## Crystals that contain scandium: formation energy, elastic constant C12 and shear modulus

Calculations with PET-MAD-S 1.6 in UPET were performed for 17 crystals that contain scandium, and the resulting formation energy, elastic constant C12 and shear modulus are collected in the table below.

```
crystal        structure  formation energy (eV/atom)  C12 (GPa)  shear modulus (GPa)
ScV2N2Cl           P-6m2                      -1.284       22.6                92.32
Sc2AlGaP4         P4/mmm                      -0.851       59.9                53.22
YSc2Ga2N5           R-3m                      -1.311      139.3                95.57
LaScInN3            I4mm                      -1.134       45.9                68.60
YSc2In3N6           P3m1                      -1.035      104.6               110.00
ScVN2               R-3m                      -1.716      152.2               162.18
Sc2AlGa3N6          P3m1                      -1.065      148.5               138.15
Sc2SnSe4           I-4m2                      -1.400       38.5                29.95
NaScAg2P2          P-62m                      -0.647       51.1                36.16
Sc4AlN5             R-3m                      -2.043      109.6               164.36
ScV2IN2            P-6m2                      -0.858       85.9                70.33
ScCuSn      half-Heusler                      -0.591       53.0                52.61
Sc2AlN3            P-3m1                      -1.927      111.8               163.79
ScAl2Ga3N6          P3m1                      -1.166      121.8                84.55
Sc6InN7             R-3m                      -1.898       95.4               150.19
Sc4InN5             I4/m                      -1.761       99.6               140.60
Sc4InN5             R-3m                      -1.765       97.7               143.77
```

For most entries, a higher shear modulus is accompanied by a lower formation energy. An exception is found in YSc2In3N6 and Sc2SnSe4: YSc2In3N6 has the higher shear modulus of the two (110.00 GPa against 29.95 GPa), yet its formation energy is higher than that of Sc2SnSe4 (-1.035 eV/atom against -1.400 eV/atom). ScCuSn is found to have the highest formation energy in the table (-0.591 eV/atom), while Sc4AlN5 has the lowest (-2.043 eV/atom).